**Calculated band gap, density and lattice parameter c of crystals of space group I-42d that contain tellurium**

We look at 11 crystals of space group I-42d that contain tellurium. The table gives their band gap, density and lattice parameter c. The values were calculated in the unnamed code with PBEsol.

```
crystal,band gap (eV),density (g/cm³),c (Å)
TlCuTe2,0.000,7.1,12.554
NaAlTe2,2.155,3.8,10.246
Cd2TeSe,0.505,5.8,12.553
YCuTe2,1.024,5.3,12.494
LiGaTe2,1.685,4.7,11.767
HgCdTe2,0.000,6.9,13.011
Ga2GeTe,0.237,5.4,11.909
Hg2TeSe,0.000,8.0,12.627
ZnBeTe2,1.936,5.5,11.588
Tl2GeTe,0.000,7.3,13.150
Sc2GeTe,0.400,3.9,12.796
```

As a rule, the band gap is smaller in the crystals whose density is higher. The rule is not strict. The trend fails for ZnBeTe2 and Sc2GeTe. Their density values are 5.5 g/cm³ and 3.9 g/cm³. Their band gap values are 1.936 eV and 0.400 eV. The band gap of ZnBeTe2 is larger, although its density is higher. Of all the crystals, Hg2TeSe has the highest density. It is 8.0 g/cm³. At the other end stands NaAlTe2, with 3.8 g/cm³.